This entry covers 6 crystals of space group R3m. Their effective electron mass, band gap and effective hole mass were calculated with LDA, using FLEUR. rev-vdW-DF2 was used for the preceding structure relaxation. Unlike the other columns, the mean atomic mass follows directly from the formula.

```
crystal	mean atomic mass (u)	electron mass (mₑ)	band gap (eV)	hole mass (mₑ)
HgSnS2	95.86	0.22	0.30	0.75
SrSnS3	60.50	0.25	0.30	1.19
InPO3	38.76	0.17	0.79	0.92
AgPO3	37.37	0.42	1.04	2.55
GeBiSbTe4	130.54	0.11	0.33	0.07
BN	12.41	0.50	3.91	0.89
```

In this table, the band gap tends to be smaller where the mean atomic mass is higher. GeBiSbTe4 and SrSnS3 do not fit the tendency. The mean atomic mass is 130.54 u for GeBiSbTe4 and 60.50 u for SrSnS3. The band gap is 0.33 eV for GeBiSbTe4 and 0.30 eV for SrSnS3, so the band gap of GeBiSbTe4 is larger.